This table covers 7 films with (110) faces. Its columns give the electron affinity and band gap. The numbers come from optB86b-vdW calculations run in VASP 6.6.1. Keep in mind how the structures were prepared. They were relaxed earlier with r2SCAN.

| crystal | crystal structure | film | electron affinity (eV) | band gap (eV) |
|---|---|---|---|---|
| PbO2(110) | rutile | 7.1 Å | 7.40 | 0.36 |
| InAgSe2(110) | I-42d | 13.1 Å | 4.91 | 0.78 |
| Ge2N2O(110) | Cmc2_1 | 19.7 Å | 4.50 | 2.20 |
| InAs(110) | zinc blende | 12.9 Å | 4.48 | 0.49 |
| WSnO4(110) | I4_1md | 9.5 Å | 4.39 | 1.89 |
| ZnTe(110) | zinc blende | 4.3 Å | 3.19 | 2.29 |
| PaYO4(110) | I4_1/amd | 7.5 Å | 2.21 | 2.90 |

Now compare the band gap with the electron affinity. Crystals with a larger band gap mostly have a smaller electron affinity. This is a tendency, not a strict rule. Take InAgSe2(110) and InAs(110) as a counterexample. Their band gap values are 0.78 eV and 0.49 eV. Their electron affinity values are 4.91 eV and 4.48 eV. So InAgSe2(110) has the larger band gap, but its electron affinity is larger. The electron affinity is largest for PbO2(110). Its value is 7.40 eV. The electron affinity is smallest for PaYO4(110). Its value is 2.21 eV.